With the unnamed code, the band gaps were computed at the LDA level for 10 crystals that contain mercury, which are collected in the following table. The mean atomic mass is not a calculated result but follows directly from the chemical formula.

```
crystal         structure  band gap (eV)  mean atomic mass (u)
HgPt               P4/mmm            0.0                   198
HgTe               P3_221            0.4                   164
Tl4HgI6            P4/mnc            1.2                   162
HgPd               P4/mmm            0.0                   154
HgI2             P4_2/nmc            1.1                   151
NaHg2              P6/mmm            0.0                   141
HgBr               I4/mmm            1.5                   140
HgSe               P3_221            0.5                   140
TiHg               P4/mmm            0.0                   124
TiHgS3   cubic perovskite            0.0                    69
```

Within this set of crystals, the band gap cannot be inferred from the mean atomic mass, since no clear connection between the two is present.